# Calculated values of net spin moment per atom, mean nearest-neighbour distance and surface energy for films with (0001) faces

The table lists the net spin moment per atom, mean nearest-neighbour distance and surface energy of 10 films with (0001) faces, calculated with PBE in GPAW.

```
crystal,crystal structure,film,net moment per atom (μB),mean nearest-neighbour distance (Å),surface energy (J/m²)
GaRu3(0001),P6_3/mmc,6.5 Å,0.136,2.6265,1.59
Ni(0001),hcp,8.2 Å,0.641,2.4726,1.85
FeCo2(0001),P-3m1,18.5 Å,1.950,2.4945,2.25
Mn3Sn(0001),P6_3/mmc,4.3 Å,2.478,2.6452,1.47
Fe3Ni2(0001),R-3m,12.3 Å,1.928,2.3882,2.23
Fe2O3(0001),R-3c,8.9 Å,1.191,1.8880,1.05
MnFe2(0001),CdI2 type,4.9 Å,1.584,2.2701,2.51
Co(0001),P6_3/mmc,18.2 Å,1.646,2.4574,2.10
VSi2(0001),P6_422,6.4 Å,0.327,2.5010,2.08
Co2Ru(0001),CdI2 type,18.7 Å,1.044,2.5107,2.32
```

The net spin moment per atom spans from 0.136 μB for GaRu3(0001) to 2.478 μB for Mn3Sn(0001). The surface energy and the net spin moment per atom show no clear relation in this set. The surface energy of Co(0001) (2.10 J/m²) is close to that of VSi2(0001) (2.08 J/m²), whereas their net spin moment per atom differs clearly, 1.646 μB compared with 0.327 μB.